## Table of work function and density of states near the Fermi level for films with (110) faces that contain ruthenium

Below are 14 films with (110) faces that contain ruthenium with their work function and density of states near the Fermi level, each calculated with PBEsol using VASP 6.6.1. Crystal structures come from a prior relaxation with PBE.

<table>
<tr><th>crystal</th><th>crystal structure</th><th>film</th><th>work function (eV)</th><th>DOS within 0.2 eV of the Fermi level (states/eV per atom)</th></tr>
<tr><td>TiRu(110)</td><td>CsCl type</td><td>10.9 Å</td><td>4.57</td><td>0.7</td></tr>
<tr><td>TiTaRu2(110)</td><td>P4/mmm</td><td>8.8 Å</td><td>4.66</td><td>0.7</td></tr>
<tr><td>Pt4Ru(110)</td><td>I4/mmm</td><td>7.8 Å</td><td>5.61</td><td>1.4</td></tr>
<tr><td>TiNbRu2(110)</td><td>–</td><td>9 Å, Nb at the surface</td><td>4.60</td><td>0.6</td></tr>
<tr><td>NiCuIrRu(110)</td><td>Pmm2</td><td>6.5 Å</td><td>5.18</td><td>1.3</td></tr>
<tr><td>RuSi(110)</td><td>CsCl type</td><td>10.4 Å</td><td>5.00</td><td>0.4</td></tr>
<tr><td>NiCuRu(110)</td><td>I4mm</td><td>9.1 Å</td><td>4.82</td><td>1.5</td></tr>
<tr><td>AlRu(110)</td><td>CsCl type</td><td>8.5 Å</td><td>4.77</td><td>0.9</td></tr>
<tr><td>RuMo(110)</td><td>CsCl type</td><td>6.6 Å</td><td>4.74</td><td>1.6</td></tr>
<tr><td>Al3Ru5Ge2(110)</td><td>–</td><td>11 Å, Ge at the surface</td><td>4.77</td><td>0.8</td></tr>
<tr><td>Al3Ru5Si2(110)</td><td>–</td><td>11 Å, Si at the surface</td><td>4.86</td><td>0.8</td></tr>
<tr><td>Al2CuRu(110)</td><td>P4/mmm</td><td>8.7 Å</td><td>4.78</td><td>0.4</td></tr>
<tr><td>ScTiRu2(110)</td><td>–</td><td>9 Å, Ti at the surface</td><td>4.48</td><td>0.9</td></tr>
<tr><td>Al2Fe3Ru3(110)</td><td>–</td><td>8 Å, Ru at the surface</td><td>4.82</td><td>1.1</td></tr>
</table>

There is no evident relation between density of states near the Fermi level and work function in these data.